For 12 crystals that contain oxygen, the band gaps were calculated with PBEsol using VASP. The results are collected in the following table. The geometries were not relaxed in these calculations but taken from an earlier relaxation with PBE. The column for mean atomic mass requires no calculation of the kind described above. It is determined by the formula.

```
crystal            mean atomic mass (u)  band gap (eV)
InAu7O4 (C2/m)                   129.80            0.4
HfO2 (fluorite)                   70.16            3.6
HfO2 (P4_2/mnm)                   70.16            3.7
InCuO (Cmme)                      64.79            0.0
BaZr2PbO6 (I-42m)                 62.30            3.2
Hf3TiO8 (P-4m2)                   59.28            2.2
HfNbO4 (Pc)                       55.90            0.0
Y2AlRuO6 (Fm-3m)                  40.19            0.0
ZrGeO4 (Cmmm)                     37.98            1.3
MgZnGe4O10 (Amm2)                 33.76            1.6
Mg4As2O9 (P-3)                    26.07            1.4
LiSiNO (Pca2_1)                   16.26            5.2
```

Comparing the mean atomic mass with the band gap across the table reveals no clear pattern.

As a rule, PBEsol underestimates band gaps in comparison with measurement. The calculations say nothing about whether all of these crystals can be made. Some of them have not been made and exist only as proposals.